### A table of crystals of four elements with their effective hole mass and minimum direct gap

The table below lists the effective hole mass and minimum direct gap of 11 crystals of four elements, as calculated with revPBE+D3(BJ) in CP2K 2026.2. The geometries were not optimized anew: they had been relaxed beforehand with PBEsol. Unlike the other columns, the mean atomic mass is not calculated but obtained from the formula of each crystal.

| crystal | hole mass (mₑ) | minimum direct gap (eV) | mean atomic mass (u) |
|---|---|---|---|
| Sr3MgHF7 (Amm2) | 2.784 | 4.95 | 35 |
| Si2As3PO14 (P1) | 2.464 | 2.62 | 27 |
| Sr3ZnHF7 (Amm2) | 2.421 | 3.06 | 39 |
| Al3Cu2AgO6 (C2/m) | 1.476 | 2.13 | 34 |
| Zn2SiGeN4 (Pc) | 1.078 | 2.94 | 36 |
| GaCu2BS4 (I-4) | 0.872 | 1.85 | 42 |
| Al4GaInN6 (P3m1) | 0.779 | 1.58 | 31 |
| Ba8P4H2O (I4/mmm) | 0.333 | 0.74 | 83 |
| Al3GaInP5 (Imm2) | 0.321 | 1.54 | 42 |
| GaCu2BTe4 (I-4) | 0.224 | 0.95 | 90 |
| Al2Ga2InAs5 (I-4m2) | 0.133 | 0.73 | 68 |

Of the crystals in the table, Sr3MgHF7 has the largest minimum direct gap, at 4.95 eV, and Al2Ga2InAs5 the smallest, at 0.73 eV. In most cases, the crystals whose minimum direct gap is larger are also those whose effective hole mass is larger. Consider, as a counterexample, Sr3ZnHF7 and Si2As3PO14. The minimum direct gap is 3.06 eV for Sr3ZnHF7 and 2.62 eV for Si2As3PO14, whereas the effective hole mass is 2.421 mₑ and 2.464 mₑ, so the effective hole mass of Sr3ZnHF7 is smaller despite its larger minimum direct gap. For the 5 crystals that contain gallium, the mean minimum direct gap amounts to 1.33 eV, compared with 2.74 eV for the remainder of the table.